**Calculated density and mean nearest-neighbour distance for crystals that contain oxygen**

For 10 crystals that contain oxygen, density and mean nearest-neighbour distance were computed using MACE-MPA-0+D3(BJ) in MACE 0.3.16, and the results are collected below. No calculation lies behind the mean atomic mass. It is fixed by the composition in the formula.

| crystal | density (g/cm³) | mean atomic mass (u) | mean nearest-neighbour distance (Å) |
|---|---|---|---|
| ZrHfO4 (R-3m) | 8.405 | 55.62 | 2.190 |
| TaInO4 (P2/c) | 8.076 | 59.96 | 1.975 |
| NaTaO3 (Pnma) | 7.054 | 50.39 | 2.071 |
| KTi2BiO6 (I-42m) | 6.226 | 43.98 | 2.079 |
| Ba2ZrTiO6 (P4/mmm) | 6.053 | 50.97 | 2.194 |
| Si3GeSn4O16 (Pmm2) | 5.942 | 36.99 | 1.841 |
| AlGaCu2O4 (P2/m) | 5.628 | 35.97 | 1.884 |
| K2NbBiO6 (Fm-3m) | 5.602 | 47.61 | 2.200 |
| YScAl2O6 (R3) | 4.409 | 28.38 | 1.974 |
| H2O (C222_1) | 1.174 | 6.00 | 1.077 |

Between H2O (1.077 Å) and K2NbBiO6 (2.200 Å) lies the whole spread of mean nearest-neighbour distance in this table. In general, mean atomic mass and mean nearest-neighbour distance go up together here, with a few departures. Not every pair fits. TaInO4 has 59.96 u for the mean atomic mass and K2NbBiO6 has 47.61 u, but the mean nearest-neighbour distance of TaInO4 (1.975 Å) is smaller than that of K2NbBiO6 (2.200 Å). Si3GeSn4O16 is a further exception: its mean atomic mass of 36.99 u is higher than the 28.38 u of YScAl2O6, yet its mean nearest-neighbour distance, 1.841 Å, is smaller than that of YScAl2O6 (1.974 Å).